# Table of effective electron mass, minimum direct gap and effective hole mass for crystals of space group R3m

Using VASP 6.6.1, the effective electron mass, minimum direct gap and effective hole mass of the 7 crystals of space group R3m collected in this table were computed with TPSS. Prior to computing the properties, each structure was relaxed with r2SCAN. Unlike the other columns, the mean atomic mass comes from the formula alone, not from the calculations.

| crystal | electron mass (mₑ) | mean atomic mass (u) | minimum direct gap (eV) | hole mass (mₑ) |
|---|---|---|---|---|
| ZnSiN2 | 0.215 | 30 | 0.8 | 0.57 |
| ZnS | 0.182 | 49 | 2.4 | 0.42 |
| Y2MgP2Br2 | 0.401 | 61 | 1.4 | 1.70 |
| Ga5As4P | 0.053 | 68 | 0.8 | 0.12 |
| Y2CdP2Br2 | 0.226 | 73 | 0.6 | 1.60 |
| Ge4SnTe2S3 | 0.279 | 76 | 0.6 | 0.40 |
| Cd2SnPb2Se5 | 0.172 | 115 | 0.4 | 0.26 |

Across the table, the effective electron mass ranges from 0.053 mₑ for Ga5As4P to 0.401 mₑ for Y2MgP2Br2. There is a general tendency for the effective electron mass to be larger where the effective hole mass is larger. Compared with Ge4SnTe2S3, ZnSiN2 has a larger effective hole mass (0.57 mₑ vs. 0.40 mₑ) and still a smaller effective electron mass (0.215 mₑ vs. 0.279 mₑ), contrary to the trend.